Shear modulus, lattice parameter a and bulk modulus for a set of crystals of space group Pmc2_1 that contain germanium

Here are the shear modulus, lattice parameter a and bulk modulus for 12 crystals of space group Pmc2_1 that contain germanium. All values were calculated with MACE-MPA-0, using MACE.

| crystal | shear modulus (GPa) | a (Å) | bulk modulus (GPa) |
|---|---|---|---|
| SiGe | 45 | 3.95 | 78.2 |
| CdCuGeO4 | 38 | 2.93 | 105.6 |
| Pd2SiGe | 50 | 3.42 | 123.4 |
| PdPtGe2 | 42 | 3.70 | 128.2 |
| NiPdSiGe | 58 | 3.36 | 131.2 |
| YTaSiGe | 72 | 3.79 | 136.2 |
| NiRuGe2 | 71 | 3.16 | 136.6 |
| Ti2SiGe | 78 | 3.68 | 144.5 |
| Ni2SiGe | 67 | 3.39 | 147.9 |
| PtRuSiGe | 66 | 3.37 | 162.1 |
| NiIrSiGe | 69 | 3.41 | 169.4 |
| PtIrSiGe | 72 | 3.64 | 195.2 |

The lattice parameter a ranges from 2.93 Å for CdCuGeO4 to 3.95 Å for SiGe. In this table, the shear modulus and the lattice parameter a are not related in any clear way. If you separate the 9 crystals that contain silicon from the others, the mean lattice parameter a comes to 3.56 Å for them and 3.26 Å for the rest.